For 7 films that contain lithium I computed the band gap, ionisation energy and electron affinity using HSE06@PBE as implemented in GPAW. The values are collected below. Before these calculations I relaxed the structures with PBEsol.

| crystal | crystal structure | film | band gap (eV) | ionisation energy (eV) | electron affinity (eV) |
|---|---|---|---|---|---|
| Li2GeO3(100) | Cmc2_1 | 14.4 Å | 5.563 | 7.6 | 2.0 |
| Ba2LiReO6(110) | Fm-3m | 11.4 Å | 3.339 | 6.7 | 3.4 |
| LiLa2TaO6(010) | P2_1/c | 11.5 Å | 5.163 | 6.7 | 1.5 |
| LiYO2(010) | P2_1/c | 9.1 Å | 4.416 | 5.8 | 1.4 |
| Na2Li2TeSe(11-20) | R3m | 7.1 Å | 2.951 | 5.1 | 2.2 |
| NaLiSb2Se4(010) | Cm | 8.6 Å | 0.750 | 5.1 | 4.3 |
| CaLiP(10-10) | P-62m | 18.0 Å | 1.617 | 3.3 | 1.7 |

Where the ionisation energy is higher, the band gap tends to be larger too, with some exceptions. Ba2LiReO6(110) does not fit this: its ionisation energy is higher than that of LiYO2(010) (6.7 eV against 5.8 eV), yet its band gap is smaller (3.339 eV against 4.416 eV).